We compute the effective hole mass, shear modulus and effective electron mass of 9 crystals of three elements with LDA, using GPAW 26.7.0, and collect the results in the table. Unlike the other columns, the mean atomic mass depends only on the formula.

\begin{tabular}{lrrrr}
\hline
crystal & hole mass (mₑ) & shear modulus (GPa) & electron mass (mₑ) & mean atomic mass (u) \\
\hline
TiNiSi (half-Heusler) & 1.176 & 105.7 & 0.8 & 44.9 \\
HfPdSi (half-Heusler) & 0.548 & 67.3 & 0.7 & 104.3 \\
HfNiGe (half-Heusler) & 0.546 & 95.5 & 0.6 & 103.3 \\
TaFeSb (half-Heusler) & 0.904 & 101.1 & 0.3 & 119.5 \\
GeSiC2 (P-4m2) & 0.425 & 172.4 & 0.3 & 31.2 \\
NaCaP (P-62m) & 0.434 & 35.9 & 0.3 & 31.3 \\
NaLi2As (Heusler) & 0.273 & 30.1 & 0.3 & 27.9 \\
CsPbI3 (cubic perovskite) & 0.084 & 8.3 & 0.1 & 144.2 \\
RbPbI3 (cubic perovskite) & 0.082 & 7.7 & 0.1 & 134.7 \\
\hline
\end{tabular}

The table places GeSiC2 at the top in shear modulus, with 172.4 GPa, and RbPbI3 at the bottom, with 7.7 GPa. Where the effective hole mass is larger, the shear modulus is usually higher too. One exception involves HfPdSi and GeSiC2. The effective hole mass of HfPdSi is larger (0.548 mₑ against 0.425 mₑ), but its shear modulus is lower (67.3 GPa against 172.4 GPa).